# Calculated ionisation energy, band gap and electron affinity of films that contain gold

The table below lists the ionisation energy, band gap and electron affinity of 6 films that contain gold, and every value in it was calculated with HSE06 in VASP. It is important to know that the atomic positions and cell shapes came from an earlier relaxation with PBE.

```
crystal,crystal structure,film,ionisation energy (eV),band gap (eV),electron affinity (eV)
RbKAu2(110),Heusler,5.8 Å,3.6,1.3,2.22
Na2Au2TeSe(010),Amm2,9.3 Å,5.8,2.9,2.91
Cu3AuSO(11-20),R3m,6.6 Å,6.0,2.2,3.78
CrAuS2(11-20),R-3m,7.1 Å,6.0,1.4,4.68
ScAuSn(110),half-Heusler,4.6 Å,4.2,0.8,3.44
AlAuC2N4(010),C2/m,7.9 Å,6.3,3.5,2.78
```

There is a clear trend between the band gap and the ionisation energy. On the whole, the crystals with a larger band gap also show a higher ionisation energy. We should not expect the rule to hold for every pair. For Na2Au2TeSe(010) and CrAuS2(11-20), the band gap values are 2.9 eV and 1.4 eV, so Na2Au2TeSe(010) has the larger one, but the ionisation energy values are 5.8 eV and 6.0 eV, and the ionisation energy of Na2Au2TeSe(010) is lower. If we sort the table by ionisation energy, AlAuC2N4(010) comes out on top with 6.3 eV, and RbKAu2(110) sits at the bottom with 3.6 eV.